The table below gives electron affinity, minimum direct gap and ionisation energy for 8 films with (001) faces. All values were obtained from PBEsol calculations carried out in CP2K.

```
crystal           crystal structure                     film  electron affinity (eV)  minimum direct gap (eV)  ionisation energy (eV)
Sr10N5Cl2F3(001)                  –  13 Å, Cl at the surface                   2.001                      1.3                     3.3
ZrSiO4(001)                  I4_1/a                   10.5 Å                   3.549                      4.1                     7.6
Sr2NF(001)                        –   13 Å, F at the surface                   1.225                      1.2                     2.4
PdSeS(001)                   P2_1/c                    5.8 Å                   4.681                      0.8                     5.3
TaCuS3(001)                    Pnma                    5.8 Å                   5.204                      0.3                     5.5
TiO2(001)                      C2/m                    6.3 Å                   4.557                      2.8                     7.1
Ge(001)                     diamond          4.3 Å, H-capped                   3.475                      2.0                     5.5
Sr10Br2N5F3(001)                  –  13 Å, Br at the surface                   2.931                      1.2                     4.1
```

As a rule, though not without exceptions, the crystals with the higher ionisation energies also show the larger electron affinities. ZrSiO4(001) runs against this trend. Its ionisation energy is higher than that of TaCuS3(001) (7.6 eV against 5.5 eV), yet its electron affinity is smaller (3.549 eV against 5.204 eV). The electron affinity ranges from 1.225 eV for Sr2NF(001) to 5.204 eV for TaCuS3(001). Taking only the 3 crystals that contain fluorine, the mean electron affinity comes to 2.052 eV. Over all other entries it is 4.293 eV.